**Lattice parameter c and density of states near the Fermi level of crystals of space group P-6m2 that contain selenium**

Here are the lattice parameter c and density of states near the Fermi level I got for 9 crystals of space group P-6m2 that contain selenium. All values were calculated in CP2K with LDA.

| crystal | c (Å) | DOS within 0.2 eV of the Fermi level (states/eV per atom) |
|---|---|---|
| Na6GeSe | 9.04 | 0.27 |
| Sc2CuSeS3 | 11.83 | 0.43 |
| MoSnSe4 | 12.41 | 0.30 |
| Cd4As2Se | 11.21 | 0.08 |
| Cd4Sb2Se | 11.88 | 0.16 |
| Na6SeC | 8.51 | 0.17 |
| Na6SiSe | 8.99 | 0.27 |
| CdSiSe2 | 12.22 | 0.28 |
| Ti2P4Se | 9.97 | 0.59 |

In this table the density of states near the Fermi level and the lattice parameter c showed no clear relation.